**Calculated density, formation energy and lattice parameter a of crystals of space group I4mm that contain oxygen**

Set: 10 crystals of space group I4mm that contain oxygen. Quantities: density, formation energy and lattice parameter a. Source: SevenNet-l3i5+D3(BJ) calculations in SevenNet. Mean atomic mass is a property of the formula, not an output of the calculations.

```
crystal     density (g/cm³)  mean atomic mass (u)  formation energy (eV/atom)  a (Å)
Sr3HfTiO7              5.98                 50.10                      −3.263   4.03
CaLaScO4               4.61                 41.13                      −2.842   4.22
LaScZnO4               5.93                 44.75                      −2.638   3.83
LaScCdO4               5.82                 51.47                      −2.279   4.17
MgSn2PbO4              6.13                 66.62                      −1.526   5.52
Sn3PbO4                7.14                 78.42                      −1.328   5.47
Bi3SbBr4O4             7.67                 94.36                      −1.302   5.50
ZnSn3O4                5.82                 60.69                      −1.269   5.48
ZnSnO2                 5.48                 54.02                      −1.262   3.85
BiSb3Br4O4             6.57                 79.82                      −1.239   5.40
```

Of all entries, MgSn2PbO4 shows the largest lattice parameter a, 5.52 Å. At the other end is LaScZnO4, with 3.83 Å. In most cases, where the lattice parameter a is larger, the mean atomic mass is higher.

Not all pairs follow the trend. CaLaScO4 has a larger lattice parameter a than ZnSnO2 (4.22 Å vs. 3.85 Å). Its mean atomic mass is lower, though: 41.13 u vs. 54.02 u. One more exception concerns MgSn2PbO4 and BiSb3Br4O4. The lattice parameter a is 5.52 Å for MgSn2PbO4 and 5.40 Å for BiSb3Br4O4, so it is larger for MgSn2PbO4. The mean atomic mass is 66.62 u for MgSn2PbO4 and 79.82 u for BiSb3Br4O4. So MgSn2PbO4 has the lower mean atomic mass here as well. Split the table by whether the crystals contain lanthanum. The 3 that do have a mean lattice parameter a of 4.07 Å. The others have 5.04 Å. MgSn2PbO4 and Bi3SbBr4O4 have nearly the same lattice parameter a, 5.52 Å and 5.50 Å. Their mean atomic mass differs clearly: 66.62 u against 94.36 u.